We calculated outward shift of the neighbours, maximum shift of a host atom and defect formation energy for 12 point defects in crystals that contain zinc. All values come from PET-OMat-S calculations carried out in UPET 0.3.1.

```
crystal      crystal structure                                                                       defect  mean outward shift of neighbours (Å)  max. shift of a host atom (Å)  defect formation energy (eV)
MgZnO2                    P3m1                                   Zn vacancy (site 1 of 3), cell of 35 atoms                                   0.3                            0.3                           5.3
Zn2Pb6Se5S3                 Pm                            Se-on-S antisite (next to 3 Zn), cell of 32 atoms                                   0.1                            0.1                          -0.1
MgZnSe2                    R3m                                          Mg-on-Zn antisite, cell of 28 atoms                                   0.1                            0.1                          -1.1
Na2MgZnAs2               P-4m2   Na-on-Mg antisite, −2% biaxial strain in the (001) plane, cell of 24 atoms                                   0.0                            0.1                           1.2
MgZn2O3                  P-3m1  Mg-on-Zn antisite, +3% biaxial strain in the (0001) plane, cell of 24 atoms                                   0.0                            0.0                          -2.8
ZnGa2O4                 spinel                                          Ga-on-Zn antisite, cell of 28 atoms                                   0.0                            0.0                           0.9
ZnHg3Te2Se2                 Cm                                                 Zn vacancy, cell of 31 atoms                                  -0.1                            0.3                           1.8
MgZn5Te3S3                P3m1                            Zn-on-Te antisite (site 3 of 3), cell of 36 atoms                                  -0.1                            0.2                           2.9
ZnIn2S4                      –                            In vacancy (4-fold site), sheet, cell of 27 atoms                                  -0.2                            0.5                           3.2
Zn2Cd2SeS3                P3m1                                   S vacancy (next to 4 Cd), cell of 31 atoms                                  -0.3                            0.6                           2.6
Zn2Cd3TeSe4               Imm2                         Cd vacancy (next to 2 Se and 2 Te), cell of 29 atoms                                  -0.4                            0.9                           2.0
ZnCd2SeS2                I-4m2                                                 Cd vacancy, cell of 29 atoms                                  -0.4                            0.8                           3.0
```

The highest defect formation energy in the table belongs to the Zn vacancy in MgZnO2 (5.3 eV), the lowest to the Mg-on-Zn antisite in MgZn2O3 (-2.8 eV). In most pairs of crystals, the one with the higher defect formation energy also has the larger maximum shift of a host atom. A departure from this pattern is seen for the Zn vacancy in MgZnO2 and the Cd vacancy in Zn2Cd3TeSe4. Their defect formation energies are 5.3 eV and 2.0 eV, so the Zn vacancy in MgZnO2 has the higher defect formation energy, but the maximum shifts of a host atom are 0.3 Å and 0.9 Å, so the maximum shift of a host atom of the Zn vacancy in MgZnO2 is smaller. The defect energies are given for neutral defects, with atoms exchanged with the pure elements.